Table entries give the maximum shift of a host atom and outward shift of the neighbours for 9 point defects in crystals that contain silicon. These values come from PET-MAD-S 1.6 calculations carried out in UPET.

| crystal | crystal structure | defect | max. shift of a host atom (Å) | mean outward shift of neighbours (Å) |
|---|---|---|---|---|
| ZrHfSi2 | Pmn2_1 | Zr vacancy, cell of 31 atoms | 0.100 | -0.06 |
| Ta5Si3 | I4/mcm | Ta vacancy (11-fold site), cell of 31 atoms | 0.184 | -0.04 |
| YSi2 | P6/mmm | Si vacancy, cell of 23 atoms | 0.133 | -0.13 |
| SiC | P6_3mc | Si vacancy (site 2 of 2), cell of 31 atoms | 0.278 | 0.24 |
| TiSiC2 | P6_3mc | Si-on-C antisite (next to 3 Si and 1 Ti), cell of 32 atoms | 0.589 | 0.30 |
| Ta3NbSi4C8 | P3m1 | C vacancy (site 1 of 8), cell of 47 atoms | 0.188 | -0.17 |
| NbPd2MoSi2 | Pmn2_1 | Si-on-Nb antisite, cell of 24 atoms | 0.153 | -0.02 |
| Si5Ge | P3m1 | Si vacancy (site 4 of 5), cell of 23 atoms | 0.254 | -0.10 |
| Si3GeSnC3 | P3m1 | C vacancy (site 1 of 3), −1.5% biaxial strain in the (0001) plane, cell of 31 atoms | 1.312 | -0.27 |

There is no discernible relation between the outward shift of the neighbours and the maximum shift of a host atom in these data. The maximum shift of a host atom ranges from 0.100 Å for the Zr vacancy in ZrHfSi2 to 1.312 Å for the C vacancy in Si3GeSnC3. A mean maximum shift of a host atom of 0.592 Å is found for the 4 crystals that contain carbon. The rest of the table gives a mean of 0.165 Å.